We calculated the mean nearest-neighbour distance and minimum direct gap of 10 crystals that contain tin with PBE as implemented in GPAW, and the table that follows reports the values obtained.

```
crystal                    mean nearest-neighbour distance (Å)  minimum direct gap (eV)
Na2MoSnO6 (R-3)                                         2.0280                    2.390
Ca2ZrSnO6 (P4/mmm)                                      2.2012                    3.012
Na2WSnO6 (R-3)                                          2.0327                    2.941
Sr2TiSnO6 (Amm2)                                        2.0993                    3.164
SnPbO3 (cubic perovskite)                               2.2279                    2.185
Rb2SrSnBr6 (P2_1/c)                                     3.1111                    1.734
Cs2Sn2I3Br3 (Pmmm)                                      3.2628                    0.401
MgAg2SnS4 (I-4)                                         2.4776                    0.743
Zn5SnS6 (P3m1)                                          2.3849                    0.945
GeSnTe2 (Pm)                                            2.9010                    0.171
```

A general tendency emerges from the data, in that a smaller minimum direct gap is usually found in crystals with a larger mean nearest-neighbour distance. One pair that departs from this trend is Ca2ZrSnO6 and Na2MoSnO6. Although the mean nearest-neighbour distance of Ca2ZrSnO6 is larger (2.2012 Å compared with 2.0280 Å), its minimum direct gap of 3.012 eV is larger than the 2.390 eV found for Na2MoSnO6. The mean nearest-neighbour distance of Cs2Sn2I3Br3, 3.2628 Å, is the largest in the set, whereas that of Na2MoSnO6, 2.0280 Å, is the smallest.